**Results for nitrogen interstitials: maximum shift of a host atom and defect formation energy**

We computed maximum shift of a host atom and defect formation energy with PET-MAD-S 1.6 in UPET 0.3.1 for 11 nitrogen interstitials, and the table gives the results.

```
crystal   crystal structure                            defect  max. shift of a host atom (Å)  defect formation energy (eV)
HfTi2CN2             I4/mmm  N interstitial, cell of 31 atoms                           0.66                          3.06
PtSb2                  Pa-3  N interstitial, cell of 25 atoms                           0.65                          3.46
ZrNbN2                P-6m2  N interstitial, cell of 37 atoms                           0.65                          3.89
YScInN3                P3m1  N interstitial, cell of 25 atoms                           0.59                          3.06
PtIrSiGe             Pmc2_1  N interstitial, cell of 33 atoms                           0.45                          2.30
AlNiCu                 I4mm  N interstitial, cell of 28 atoms                           0.45                          1.41
Ta2As3P                  Cm  N interstitial, cell of 37 atoms                           0.37                          1.70
ZrPtSi                 Pnma  N interstitial, cell of 25 atoms                           0.28                         -0.10
Al4In                I4/mmm  N interstitial, cell of 26 atoms                           0.21                         -0.84
BaRh2As2             I4/mmm  N interstitial, cell of 26 atoms                           0.20                          1.80
WSi2                 I4/mmm  N interstitial, cell of 28 atoms                           0.19                          3.01
```

The defect formation energy and the maximum shift of a host atom tend to go up together: where the defect formation energy is higher, the maximum shift of a host atom is mostly larger as well. Look at the N interstitial in WSi2 and the N interstitial in AlNiCu to see that the rule is not strict: the N interstitial in WSi2 has a higher defect formation energy (3.01 eV against 1.41 eV), but a smaller maximum shift of a host atom (0.19 Å against 0.45 Å).

The defects are neutral, and their energies are for atoms exchanged with the pure elements.